# Formation energy and effective electron mass for a set of crystals of space group Cmcm that contain oxygen

All values in the table below are results of calculations with PBEsol in the unnamed code. They give the formation energy and effective electron mass of 11 crystals of space group Cmcm that contain oxygen.

```
crystal	formation energy (eV/atom)	electron mass (mₑ)
TiAl2O5	-3.0897	2.45
MgVO3	-2.5710	2.15
YBiSeO2	-2.0701	0.55
BiPO4	-2.0074	0.53
BaScIO2	-2.8369	0.51
CaTeO4	-1.6747	0.48
Rb2PbO3	-1.2434	0.42
SrMgO2	-2.6753	0.35
SrZnTeO	-1.3842	0.29
SrZnSO	-1.8460	0.25
Ge3N2O3	-0.8989	0.21
```

Of all crystals listed, TiAl2O5 has the largest effective electron mass (2.45 mₑ) and Ge3N2O3 the smallest (0.21 mₑ). Crystals with a higher formation energy tend to have a smaller effective electron mass. A counterexample is provided by BiPO4 and SrMgO2. The formation energy is −2.0074 eV/atom for BiPO4 and −2.6753 eV/atom for SrMgO2, so that of BiPO4 is higher. The effective electron mass is 0.53 mₑ for BiPO4 and 0.35 mₑ for SrMgO2, so that of BiPO4 is larger.